# Maximum zone-centre phonon frequencies without LO shift across crystals of four elements

This screening covered 14 crystals of four elements. Their maximum zone-centre phonon frequencies without LO shift were computed with PET-OMAD-S in UPET and are collected in the table. Unlike the other columns, the mean atomic mass comes from the formula alone, not from the calculations.

| crystal | max. phonon at Γ, no LO shift (cm⁻¹) | mean atomic mass (u) |
|---|---|---|
| Hf4Ti2C3N3 (Pm) | 705 | 73.98 |
| ZnPb5SeS5 (P2) | 255 | 111.72 |
| Ti3WSi5Ge3 (P2) | 403 | 57.15 |
| Al4BiSbP2 (Pmm2) | 382 | 62.58 |
| TaNb3V2N6 (P-62m) | 651 | 53.80 |
| YSc3In2N6 (Amm2) | 589 | 44.79 |
| Cd2Pb6Se5S3 (Pm) | 200 | 122.44 |
| Sc2AlGaN4 (P2/m) | 660 | 30.33 |
| ScSnSe2I (I-4m2) | 253 | 89.70 |
| V2GaBiO8 (P-1) | 878 | 42.38 |
| LiGaAuPt (F-43m) | 352 | 117.18 |
| Nb5V2C3N4 (Imm2) | 697 | 47.03 |
| InB5As3N3 (Cm) | 1272 | 36.30 |
| Al4SbAs2P (Pmm2) | 409 | 51.31 |

The maximum zone-centre phonon frequency without LO shift ranges from 200 cm⁻¹ for Cd2Pb6Se5S3 to 1272 cm⁻¹ for InB5As3N3. Where the maximum zone-centre phonon frequency without LO shift is higher, the mean atomic mass is usually lower. Compare Hf4Ti2C3N3 and YSc3In2N6. The maximum zone-centre phonon frequency without LO shift of Hf4Ti2C3N3 (705 cm⁻¹) is higher than that of YSc3In2N6 (589 cm⁻¹), but the mean atomic mass of Hf4Ti2C3N3 (73.98 u) is higher than that of YSc3In2N6 (44.79 u). Averaged over the 3 crystals that contain selenium, the maximum zone-centre phonon frequency without LO shift is 236 cm⁻¹. For the remaining crystals the mean is 636 cm⁻¹.